Listed here are degree of spin polarisation near the Fermi level and net spin moment per atom for 11 crystals of three elements. The values were obtained from calculations with revTPSS in VASP. Before these calculations, the structures were relaxed with PBEsol. The mean atomic mass was obtained from the formula, not from the calculations.

\begin{tabular}{lrrrr}
\hline
crystal & structure & mean atomic mass (u) & degree of spin polarisation (\%) & net moment per atom (μB) \\
\hline
VPt4Si3 & Pm & 114 & 14.55 & 0.2 \\
GaFe2Co & Heusler & 60 & 54.09 & 1.5 \\
CdCoO3 & P4/mmm & 44 & 67.10 & 0.5 \\
Fe6NiAg & P-6m2 & 63 & 46.13 & 1.9 \\
HfCrC2 & P4/mmm & 64 & 63.24 & 0.4 \\
Co3Pt2Re3 & P-6m2 & 141 & 5.16 & 0.4 \\
Co2RhIr & P3m1 & 103 & 1.00 & 0.9 \\
Mn3Ga2Co3 & P-4m2 & 60 & 2.40 & 1.6 \\
Fe2CoNi2 & I4mm & 58 & 53.03 & 1.6 \\
Mn5Co4Ni & P4/mmm & 57 & 70.04 & 2.1 \\
Mn4HgPb & P-6m2 & 105 & 13.12 & 0.0 \\
\hline
\end{tabular}

Crystals with a higher mean atomic mass mostly have a smaller net spin moment per atom. One exception is given by Fe6NiAg and CdCoO3, with values of mean atomic mass of 63 u and 44 u and values of net spin moment per atom of 1.9 μB and 0.5 μB. Here the crystal with the higher mean atomic mass, Fe6NiAg, has the larger net spin moment per atom.

Although the mean atomic mass is almost equal for Co2RhIr (103 u) and Mn4HgPb (105 u), the net spin moment per atom differs clearly, at 0.9 μB against 0.0 μB. The mean net spin moment per atom is 1.9 μB for the 3 crystals that contain nickel and 0.7 μB for all others. Mn5Co4Ni shows the largest net spin moment per atom of the table and Mn4HgPb the smallest.